### Sheets that contain selenium, calculated energy above the bulk, ionisation energy and layer spacing

Calculated values (rev-vdW-DF2, Quantum ESPRESSO 7.5) of the energy above the bulk, ionisation energy and layer spacing are listed for 8 sheets that contain selenium.

```
crystal,form,energy above the bulk (J/m²),ionisation energy (eV),layer spacing (Å)
Ge2Sb2Se5,2 layers,0.32,5.1,16.05
Sc2Ge2Se5,2 layers,0.28,6.0,15.95
Sc2Te2Se,2 layers,0.35,5.4,9.86
Bi2Se3,2 layers,0.32,5.8,9.70
GaSe,3 layers,0.25,5.5,8.01
As2Se3,2 layers,0.41,5.4,6.74
MoSe2,3 layers,0.37,5.3,6.56
SnSe,2 layers,0.48,4.5,5.82
```

The layer spacing tends to be smaller where the energy above the bulk is higher. This does not hold for Ge2Sb2Se5 and GaSe. The energy above the bulk of Ge2Sb2Se5, 0.32 J/m², exceeds the 0.25 J/m² of GaSe, but the layer spacing of Ge2Sb2Se5 is larger: 16.05 Å against 8.01 Å. Range of the layer spacing: from 5.82 Å for SnSe to 16.05 Å for Ge2Sb2Se5.